Collected here are 16 films with (110) faces together with their ionisation energy, mean nearest-neighbour distance and band gap, as calculated in VASP 6.6.1 with PBE.

| crystal | crystal structure | film | ionisation energy (eV) | mean nearest-neighbour distance (Å) | band gap (eV) |
|---|---|---|---|---|---|
| LiF(110) | rock salt | 7.2 Å | 7.144 | 1.94 | 6.031 |
| Y2Si2O7(110) | C2/m | 5.4 Å | 6.093 | 1.75 | 3.680 |
| ScAsO4(110) | I4_1/amd | 7.2 Å | 7.812 | 1.79 | 3.103 |
| LiPN2(110) | I-42d | 4.8 Å | 5.686 | 1.69 | 2.834 |
| TiSnO4(110) | I4_1md | 4.7 Å | 8.002 | 1.89 | 2.482 |
| LiAgF2(110) | I-42d | 5.5 Å | 6.232 | 1.90 | 2.362 |
| TiO2(110) | I4_1/amd | 6.7 Å | 6.544 | 1.86 | 2.182 |
| CsRbSnBr6(110) | F-43m | 7.9 Å | 6.627 | 2.87 | 1.714 |
| SnO2(110) | – | 7 Å, Sn at the surface | 6.753 | 2.03 | 1.464 |
| Al2Ga3N5(110) | – | 8 Å, Al at the surface | 5.312 | 1.89 | 1.423 |
| PbS(110) | rock salt | 8.5 Å | 4.655 | 2.76 | 1.409 |
| AlP(110) | zinc blende | 15.6 Å | 5.708 | 2.36 | 1.255 |
| Mg2ZnCdO4(110) | P4mm | 8.9 Å | 4.888 | 2.10 | 1.083 |
| Al2Ga2PN3(110) | Fmm2 | 4.8 Å | 4.673 | 1.88 | 1.013 |
| InCuTe2(110) | I-42d | 8.9 Å | 4.733 | 2.62 | 0.707 |
| Al5Sb2As3(110) | – | 10 Å, Sb at the surface | 4.715 | 2.49 | 0.280 |

- Among these crystals, PbS(110) has the lowest ionisation energy, 4.655 eV, and TiSnO4(110) the highest, 8.002 eV.
- The band gap and the ionisation energy largely go together: a larger band gap usually comes with a higher ionisation energy.
- One exception is LiPN2(110), which has a larger band gap than SnO2(110) (2.834 eV against 1.464 eV) but a lower ionisation energy (5.686 eV against 6.753 eV).